This table holds calculated formation energies for 8 crystals of space group P3m1. The method is PBEsol, the unnamed program. The mean atomic mass needs no calculation beyond the formula.

\begin{tabular}{lrr}
\hline
crystal & formation energy (eV/atom) & mean atomic mass (u) \\
\hline
Mg8Se3S5 & -1.3378 & 37.0 \\
ZrSi5Ge2C4 & 0.1570 & 35.4 \\
CuAgSn2 & 0.1550 & 102.2 \\
MgZn3O4 & -1.7658 & 35.6 \\
TiTa2NbN4 & -1.4246 & 69.8 \\
GaCuSe2 & -0.3757 & 72.8 \\
NbSi5C6 & -0.1151 & 25.4 \\
Zr2TaC2N & -1.1289 & 66.9 \\
\hline
\end{tabular}

Across this table, mean atomic mass and formation energy are not clearly related.